### Calculated Fermi velocities for crystals of space group P4/mmm

The table lists the Fermi velocities of 9 crystals of space group P4/mmm, as calculated with PW91 in FLEUR MaX-R8.1. The calculations were based on structures previously relaxed with PBEsol. The mean atomic mass is not a calculated result but follows from the formula.

```
crystal,mean atomic mass (u),mean Fermi velocity (×10⁵ m/s)
HfVN2,64.4,3.782
AlFe2Co,49.4,2.478
NbInNi2,81.3,3.108
HfNbGe2,104.2,4.010
TiAl,37.4,3.769
AlCo2Ir,84.3,2.612
CaCuS2,41.9,7.118
NiAg3,95.6,5.435
ScBN2,20.9,4.646
```

No systematic connection between the mean atomic mass and the Fermi velocity can be made out from the values listed. A Fermi velocity of 7.118 ×10⁵ m/s is calculated for CaCuS2, the highest value in the table. The lowest, 2.478 ×10⁵ m/s, belongs to AlFe2Co.